## Crystals that contain germanium and their minimum direct gap and effective electron mass

Here are 9 crystals that contain germanium, and for each one we've got the minimum direct gap and effective electron mass, computed with PBE using Quantum ESPRESSO.

| crystal | structure | minimum direct gap (eV) | electron mass (mₑ) |
|---|---|---|---|
| Si5Ge6Sn | P-4m2 | 0.35 | 0.296 |
| Zn4GeO5 | R3m | 0.82 | 0.204 |
| Zr3Ge3N8 | Imm2 | 1.11 | 0.257 |
| Hf3Ge3N8 | R3 | 1.25 | 0.311 |
| Ti3GeO8 | Cmmm | 1.50 | 0.863 |
| GeSiC2 | P-4m2 | 1.86 | 0.307 |
| GeSnO4 | P2_1 | 2.37 | 0.454 |
| GePbCl4 | R-3m | 3.13 | 0.502 |
| GeCO4 | C2 | 4.04 | 0.712 |

There's a general trend here: the larger the effective electron mass, the larger the minimum direct gap, more or less. Ti3GeO8 and GeSnO4 don't follow the trend. The effective electron mass of Ti3GeO8 is 0.863 mₑ, that of GeSnO4 0.454 mₑ, yet Ti3GeO8 has the smaller minimum direct gap: 1.50 eV against 2.37 eV.